Computed Fermi velocity and density of states near the Fermi level across crystals of three elements

Calculations with Quantum ESPRESSO at the LDA level have now been completed for 11 crystals of three elements, and the table gives their Fermi velocity and density of states near the Fermi level. The crystal structures used here had been relaxed beforehand with PBE. Only the mean atomic mass does not come from the calculations, since it follows directly from the formula.

```json
[
  {"crystal": "Hf2CN (R-3m)", "mean atomic mass (u)": 95.75, "mean Fermi velocity (×10⁵ m/s)": 8.9, "DOS within 0.2 eV of the Fermi level (states/eV per atom)": 0.229},
  {"crystal": "ZrRuSi2 (P4/mmm)", "mean atomic mass (u)": 62.12, "mean Fermi velocity (×10⁵ m/s)": 5.0, "DOS within 0.2 eV of the Fermi level (states/eV per atom)": 0.546},
  {"crystal": "CoAuAs2 (P-3m1)", "mean atomic mass (u)": 101.44, "mean Fermi velocity (×10⁵ m/s)": 4.0, "DOS within 0.2 eV of the Fermi level (states/eV per atom)": 0.716},
  {"crystal": "ZrCoSi2 (P4/mmm)", "mean atomic mass (u)": 51.58, "mean Fermi velocity (×10⁵ m/s)": 3.9, "DOS within 0.2 eV of the Fermi level (states/eV per atom)": 0.640},
  {"crystal": "Co2PtRh (R-3m)", "mean atomic mass (u)": 103.96, "mean Fermi velocity (×10⁵ m/s)": 3.3, "DOS within 0.2 eV of the Fermi level (states/eV per atom)": 1.274},
  {"crystal": "Co2NiCu (P-6m2)", "mean atomic mass (u)": 60.03, "mean Fermi velocity (×10⁵ m/s)": 3.1, "DOS within 0.2 eV of the Fermi level (states/eV per atom)": 0.962},
  {"crystal": "FeNiIr2 (P4/mmm)", "mean atomic mass (u)": 124.74, "mean Fermi velocity (×10⁵ m/s)": 3.0, "DOS within 0.2 eV of the Fermi level (states/eV per atom)": 1.312},
  {"crystal": "VCrH (Cm)", "mean atomic mass (u)": 34.65, "mean Fermi velocity (×10⁵ m/s)": 2.8, "DOS within 0.2 eV of the Fermi level (states/eV per atom)": 0.624},
  {"crystal": "Mn2CrCo (Pmm2)", "mean atomic mass (u)": 55.20, "mean Fermi velocity (×10⁵ m/s)": 2.7, "DOS within 0.2 eV of the Fermi level (states/eV per atom)": 1.223},
  {"crystal": "Mn2CoNi (Pmm2)", "mean atomic mass (u)": 56.88, "mean Fermi velocity (×10⁵ m/s)": 2.1, "DOS within 0.2 eV of the Fermi level (states/eV per atom)": 1.449},
  {"crystal": "CoCuC2 (Amm2)", "mean atomic mass (u)": 36.63, "mean Fermi velocity (×10⁵ m/s)": 2.1, "DOS within 0.2 eV of the Fermi level (states/eV per atom)": 0.750}
]
```

With some exceptions, the crystals whose density of states near the Fermi level is higher show a lower Fermi velocity. Against this trend, FeNiIr2 has a higher density of states near the Fermi level than CoCuC2 (1.312 states/eV per atom and 0.750 states/eV per atom), but its Fermi velocity of 3.0 ×10⁵ m/s is higher than the 2.1 ×10⁵ m/s of CoCuC2. Taking the 7 crystals that contain cobalt separately, their mean Fermi velocity is 3.0 ×10⁵ m/s, and that of the others 4.9 ×10⁵ m/s.